For 11 crystals of space group I4/m, the maximum atomic spin moments were calculated with r2SCAN. The program used was VASP. The table below shows the results. The crystal structures were relaxed beforehand with a different method, PBE+U. Only the mean atomic mass does not come from the calculations. It is computed from the formula.

```
crystal     mean atomic mass (u)  max. spin moment of an atom (μB)
TlNi3O4                    55.56                               0.0
BaLiV2F11                  30.34                               1.0
BaV2CuF11                  34.12                               1.3
Ca2NiAsO6                  30.98                               1.3
Sr2NiOsO6                  52.02                               1.7
InTlCo6O8                  50.05                               2.5
Sr2CoReO6                  51.64                               2.5
Sr2MnRuO6                  42.72                               3.6
Sr2CrSO6                   35.53                               3.6
BaTi2FeF11                 33.19                               3.7
MnRuPb2O6                  66.64                               3.7
```

The 3 crystals that contain nickel have a mean maximum atomic spin moment of 1.0 μB. The mean for the other crystals is 2.7 μB. Knowing the maximum atomic spin moment of a crystal in this table does not tell us much about its mean atomic mass.